The table lists the Fermi velocity and density of states near the Fermi level of 11 crystals of space group R-3m, calculated with PBE in GPAW 26.7.0. The crystal structures were relaxed beforehand with a different method, PBEsol. Mean atomic masses are taken from the formulas, while all other values are calculated.

```
crystal,mean Fermi velocity (×10⁵ m/s),DOS within 0.2 eV of the Fermi level (states/eV per atom),mean atomic mass (u)
NaVS2,0.813,1.04,35
SnPb,13.310,0.52,163
InAg,11.793,0.37,111
AgAu,13.551,0.27,152
NiSn,5.319,0.73,89
GaSb,12.886,0.51,96
TiMo,4.124,1.24,72
AgSn,12.511,0.33,113
CuW,5.647,0.62,124
InAg2,11.525,0.31,110
Sn2NO,6.513,0.44,67
```

The Fermi velocity generally runs against the density of states near the Fermi level: a higher density of states near the Fermi level mostly comes with a lower Fermi velocity. SnPb has a higher density of states near the Fermi level than InAg2 (0.52 states/eV per atom against 0.31 states/eV per atom), yet its Fermi velocity is higher: 13.310 ×10⁵ m/s against 11.525 ×10⁵ m/s. The mean density of states near the Fermi level is 0.32 states/eV per atom among the 4 crystals that contain silver and 0.73 states/eV per atom among the others. Of all entries, TiMo has the highest density of states near the Fermi level, 1.24 states/eV per atom, and AgAu the lowest, 0.27 states/eV per atom.